Computed surface energy, density of states near the Fermi level and mean nearest-neighbour distance of films with (001) faces that contain silver

The table below lists the surface energy, density of states near the Fermi level and mean nearest-neighbour distance of 15 films with (001) faces that contain silver, all calculated with PBEsol in VASP 6.6.1.

```
crystal         crystal structure    film  surface energy (J/m²)  DOS within 0.2 eV of the Fermi level (states/eV per atom)  mean nearest-neighbour distance (Å)
TaAg(001)                  P4/nmm   6.0 Å                   4.29                                                      2.061                               2.8084
AgW2(001)                    Fmmm   6.9 Å                   4.02                                                      0.962                               2.6951
Co2Cu2Ag(001)                C2/m   4.3 Å                   2.91                                                      1.661                               2.4288
ZrAg(001)                  P4/nmm  19.6 Å                   2.49                                                      0.891                               2.8670
Zr2Ag(001)                 I4/mmm   6.0 Å                   2.42                                                      1.789                               2.9367
Ag2Pt3(001)                  C2/m   4.5 Å                   1.54                                                      0.929                               2.6927
CuAg(001)                    C2/m  17.2 Å                   1.29                                                      0.302                               2.5620
Ni3Ag2Sn2(001)               C2/m   5.0 Å                   1.29                                                      0.877                               2.4951
Ag2Au3(001)                  Immm   7.2 Å                   1.17                                                      0.283                               2.8062
Ag(001)                       fcc   4.1 Å                   1.14                                                      0.323                               2.8117
Li2AgSn2(001)            I4_1/amd   9.9 Å                   1.09                                                      0.524                               2.7250
Al3Ag(001)                   C2/m   9.6 Å                   1.04                                                      0.365                               2.7193
MgAg2(001)                   Cmcm   4.8 Å                   0.90                                                      0.416                               2.8164
LiAg2(001)                   P2/m  13.8 Å                   0.89                                                      0.298                               2.7613
Mg2AgSn2(001)            I4_1/amd   5.2 Å                   0.71                                                      0.584                               2.8027
```

Between the mean nearest-neighbour distance and the surface energy there is no clear relation in this table.